**Calculated maximum atomic spin moment, substitution energy and maximum gap near the Fermi level of point defects in crystals that contain indium**

The table lists the maximum atomic spin moment, substitution energy and maximum gap near the Fermi level of 6 point defects in crystals that contain indium, calculated with PBEsol in the unnamed code.

| crystal | crystal structure | defect | max. spin moment of an atom (μB) | substitution energy (eV) | max. gap near the Fermi level (eV) |
|---|---|---|---|---|---|
| TaInO4 | P2/c | Ir-doped, cell of 24 atoms | 0.850 | 8.63 | 1.6 |
| ScInN2 | Cm | C-doped, cell of 36 atoms | 0.440 | 3.64 | 1.1 |
| InGaZnO4 | R3m | N-doped, cell of 28 atoms | 0.385 | 5.00 | 1.0 |
| In2Si2O7 | C2/m | Ge-doped, cell of 33 atoms | 0.239 | 2.00 | 2.0 |
| InCuO2 | R-3m | Zn-doped, cell of 28 atoms | 0.115 | 1.06 | 0.6 |
| ScInSi2O7 | C2 | Zn-doped, cell of 44 atoms | 0.107 | 2.79 | 3.7 |

Among the listed crystals, substitution energy is highest for Ir-doped TaInO4 (8.63 eV) and lowest for Zn-doped InCuO2 (1.06 eV). In most cases the maximum atomic spin moment is larger where the substitution energy is higher. For N-doped InGaZnO4 and C-doped ScInN2 the trend does not hold: N-doped InGaZnO4 has the higher substitution energy (5.00 eV, 3.64 eV for C-doped ScInN2), and its maximum atomic spin moment of 0.385 μB is smaller than the 0.440 μB of C-doped ScInN2. Defects are treated in the neutral charge state. Formation energies are given relative to the pure elements as reservoirs.